In the table, 9 point defects in crystals that contain magnesium are listed together with their outward shift of the neighbours, maximum shift of a host atom and defect formation energy, obtained from PBEsol calculations performed in VASP 6.6.1.

<table>
<tr><th>crystal</th><th>crystal structure</th><th>defect</th><th>mean outward shift of neighbours (Å)</th><th>max. shift of a host atom (Å)</th><th>defect formation energy (eV)</th></tr>
<tr><td>Mg3ZnTe2S2</td><td>Cmm2</td><td>Te vacancy, cell of 31 atoms</td><td>-0.330</td><td>0.79</td><td>2.948</td></tr>
<tr><td>MgZn2S3</td><td>P3m1</td><td>S vacancy (next to 4 Zn), cell of 23 atoms</td><td>-0.197</td><td>0.62</td><td>3.753</td></tr>
<tr><td>MgZnSeS</td><td>P3m1</td><td>Mg vacancy, cell of 35 atoms</td><td>-0.264</td><td>0.34</td><td>4.618</td></tr>
<tr><td>Mg2Cd3Ag3</td><td>P-6m2</td><td>Cd vacancy, cell of 23 atoms</td><td>-0.054</td><td>0.20</td><td>0.733</td></tr>
<tr><td>Mg2ZnHgO4</td><td>P4/mmm</td><td>Zn-on-Mg antisite, cell of 32 atoms</td><td>0.010</td><td>0.16</td><td>2.802</td></tr>
<tr><td>Ca2Mg4Bi3As</td><td>P3m1</td><td>Mg-on-Ca antisite (6-fold site), cell of 30 atoms</td><td>-0.095</td><td>0.10</td><td>1.738</td></tr>
<tr><td>Mg3Sb2</td><td>P-3m1</td><td>Mg vacancy (6-fold site), cell of 44 atoms</td><td>0.053</td><td>0.09</td><td>1.837</td></tr>
<tr><td>MgAg2</td><td>Cmcm</td><td>Ag-on-Mg antisite, cell of 36 atoms</td><td>-0.012</td><td>0.08</td><td>0.788</td></tr>
<tr><td>MgAuSb</td><td>I-4m2</td><td>Mg vacancy, −2% biaxial strain in the (001) plane, cell of 23 atoms</td><td>0.012</td><td>0.07</td><td>0.806</td></tr>
</table>

Of the crystals listed, the Mg vacancy in Mg3Sb2 has the largest outward shift of the neighbours, 0.053 Å, and the Te vacancy in Mg3ZnTe2S2 has the smallest outward shift of the neighbours, -0.330 Å. The maximum shifts of a host atom roughly run against the outward shifts of the neighbours, with the smaller maximum shifts of a host atom found mostly among the crystals of larger outward shift of the neighbours. Compare the S vacancy in MgZn2S3 and the Mg vacancy in MgZnSeS: the outward shift of the neighbours is larger for the S vacancy in MgZn2S3 (-0.197 Å against -0.264 Å), whereas the maximum shift of a host atom of the S vacancy in MgZn2S3 is larger (0.62 Å against 0.34 Å). This does not follow the tendency.

Neutral defects are considered, with energies referred to the pure elements as the source and sink of atoms.